### Table of volume per atom and density: crystals of space group P4/mmm that contain platinum

Listed below are 16 crystals of space group P4/mmm that contain platinum together with their volume per atom and density. The values come from PET-MAD-S 1.6 calculations performed in UPET 0.3.1.

| crystal | volume per atom (Å³) | density (g/cm³) |
|---|---|---|
| Al4CuPt | 16.7 | 6.09 |
| Al2Pt | 17.5 | 7.89 |
| Al2PtRh | 13.9 | 10.53 |
| ZnCd2Pt | 17.4 | 11.59 |
| AlCuPt2 | 13.9 | 14.39 |
| Hg2Pt | 22.3 | 14.79 |
| CuPt | 13.5 | 15.91 |
| PdPt | 15.1 | 16.54 |
| InPt5Pb | 18.1 | 16.97 |
| PtRh | 14.5 | 17.04 |
| InPt6P | 15.4 | 17.71 |
| InPt6Sb | 16.4 | 17.78 |
| InPt6As | 15.8 | 17.87 |
| InPt6Bi | 16.9 | 18.32 |
| PtRhW6 | 15.4 | 18.85 |
| AuPt | 16.5 | 19.75 |

In this set of crystals, the density shows no clear dependence on the volume per atom. Dividing the mean atomic mass (in u) by the volume per atom (in Å³) gives the density, which becomes a value in g/cm³ after multiplication by 1.6605.

The volume per atom rises monotonically along InPt6P 15.4 Å³, InPt6As 15.8 Å³, InPt6Sb 16.4 Å³, InPt6Bi 16.9 Å³, in which only one element changes down the group. The volumes per atom range from 13.5 Å³ for CuPt to 22.3 Å³ for Hg2Pt. For Al4CuPt the volume per atom is 16.7 Å³ and the density 6.09 g/cm³. For AuPt the values are 16.5 Å³ and 19.75 g/cm³, so only the density differs appreciably.